This table covers 14 crystals of space group R3 that contain oxygen. For each it gives maximum atomic spin moment, volume per atom and formation energy, as calculated with PBE+U using VASP.

```
crystal      max. spin moment of an atom (μB)  volume per atom (Å³)  formation energy (eV/atom)
MgTi2MnO6                                 4.6                 10.87                      −3.165
Na2VSi3O9                                 1.0                 13.46                      −2.868
Ti2VCuO6                                  1.9                 10.69                      −2.771
ScV2SbO6                                  2.6                 11.90                      −2.537
NbVMnO6                                   4.7                 13.19                      −2.424
YMn2BiO6                                  4.6                 13.15                      −2.302
NiP3O9                                    2.3                 16.25                      −2.286
NbFeNi2O6                                 4.3                 10.81                      −1.976
Co3AsO4F3                                 2.7                 16.48                      −1.776
GaCo2SbO6                                 2.7                 10.86                      −1.747
V2PdO6                                    1.1                 12.78                      −1.736
Cr4Co3CuO12                               2.9                 10.12                      −1.661
Ni2BiSbO6                                 1.8                 12.29                      −1.577
MnNi2SeO6                                 4.6                 10.49                      −1.335
```

NbVMnO6 has the largest maximum atomic spin moment in the table, 4.7 μB. Na2VSi3O9 has the smallest maximum atomic spin moment, 1.0 μB. No clear link between volume per atom and maximum atomic spin moment appears in these data.